# The lattice parameter a, Poisson's ratio and Young's modulus of crystals of space group P-4m2 that contain bismuth

We calculate the lattice parameter a, Poisson's ratio and Young's modulus of 7 crystals of space group P-4m2 that contain bismuth with PET-MAD-S 1.6 in UPET 0.3.1, and the following table reports the results.

```
crystal,a (Å),Poisson's ratio,Young's modulus (GPa)
Cs2AgBiSb2,5.351,0.320,19.13
RbK3Bi8,6.755,0.351,27.82
Rb3KBi8,6.797,0.336,28.58
AlInBi2,4.629,0.281,54.01
AlGaBi2,4.503,0.272,59.68
GaInBiAs,4.354,0.278,62.15
Al4Bi3As,4.369,0.252,73.38
```

The Young's modulus spans a range from 19.13 GPa for Cs2AgBiSb2 to 73.38 GPa for Al4Bi3As. Crystals with a higher Young's modulus mostly have a lower Poisson's ratio. RbK3Bi8 and Cs2AgBiSb2 depart from the trend. With a Young's modulus of 27.82 GPa, RbK3Bi8 exceeds Cs2AgBiSb2 (19.13 GPa), yet the Poisson's ratio of RbK3Bi8, 0.351, is higher than that of Cs2AgBiSb2, 0.320. A mean Young's modulus of 62.36 GPa characterizes the 3 crystals that contain aluminium, compared with 34.42 GPa for the others.